For 14 crystals of space group P4/mmm I calculated the density, elastic constant C13, minimum optical phonon frequency and formation energy with MACE-MPA-0, using MACE. The results are in the table below.

```
crystal    density (g/cm³)  C13 (GPa)  min. optical phonon at Γ (cm⁻¹)  formation energy (eV/atom)
Ca2CuAsO4              4.4         25                           -286.6                       -1.86
BaSiSO2                5.1         56                           -502.8                       -1.73
Ba2YNbO6               5.8         64                           -285.8                       -3.08
AlCuAg2                8.2         89                             80.5                       -0.03
GaFe3Co4               8.3        163                            141.9                       -0.14
Mn4Zn3Au               8.7        100                             72.3                        0.03
ZrCrRu2                9.2        154                             98.2                       -0.12
Ti4Pd3Ir               9.3        115                            -87.8                       -0.59
Ta3NbO8               10.0        202                           -170.1                       -2.52
Fe4Co3Pt              10.1        194                             74.9                       -0.06
Nb4Cu3Ir              10.2        158                             75.0                       -0.09
FeCo2Pt               12.1        161                            117.6                       -0.10
Ta2FeRu               14.3        200                             87.3                       -0.26
In2Pt8Te              16.5        145                             43.1                       -0.30
```

Sorting by elastic constant C13 puts the crystals roughly, but not exactly, in order of rising density. Ta3NbO8 does not fit the trend. Compared with In2Pt8Te, its elastic constant C13 is higher (202 GPa against 145 GPa), while its density is lower (10.0 g/cm³ against 16.5 g/cm³). GaFe3Co4 and Ti4Pd3Ir likewise do not fit. Of the two, GaFe3Co4 has the higher elastic constant C13, 163 GPa as opposed to 115 GPa, yet I get a density of 8.3 g/cm³ for GaFe3Co4, which is lower than the 9.3 g/cm³ of Ti4Pd3Ir. The table gives imaginary phonon frequencies with a minus sign. I take any such value to mean that the structure is not stable in this form.